## Calculated elastic constant C44 and volume per atom across crystals with the zinc-blende structure

We compute the elastic constant C44 and volume per atom of 16 crystals with the zinc-blende structure with PBEsol, using VASP 6.6.1, and collect the results in the table.

| crystal | C44 (GPa) | volume per atom (Å³) |
|---|---|---|
| SnC | 118.3 | 15.949 |
| BSb | 103.6 | 17.919 |
| InN | 80.5 | 15.522 |
| CoN | 68.5 | 9.245 |
| AlAs | 51.2 | 22.925 |
| ZrC | 51.0 | 16.086 |
| BeTe | 50.2 | 22.094 |
| ZnS | 48.4 | 19.236 |
| InP | 43.4 | 25.402 |
| CdTe | 19.8 | 34.222 |
| InBi | 19.2 | 37.981 |
| MnSe | 17.2 | 24.595 |
| MgTe | 16.5 | 33.395 |
| AgI | 9.7 | 33.495 |
| AgS | 8.7 | 21.742 |
| CaTe | 5.3 | 43.156 |

At 118.3 GPa, the elastic constant C44 of SnC exceeds that of every other crystal here, and at 5.3 GPa, the elastic constant C44 of CaTe falls below all the rest. Where the volume per atom is larger, the elastic constant C44 is usually lower. An exception is CdTe, whose volume per atom of 34.222 Å³ is larger than that of AgS (21.742 Å³), while its elastic constant C44, 19.8 GPa, is higher than that of AgS, 8.7 GPa. The volume per atom barely separates SnC (15.949 Å³) from ZrC (16.086 Å³), yet their elastic constant C44 differs clearly, at 118.3 GPa and 51.0 GPa.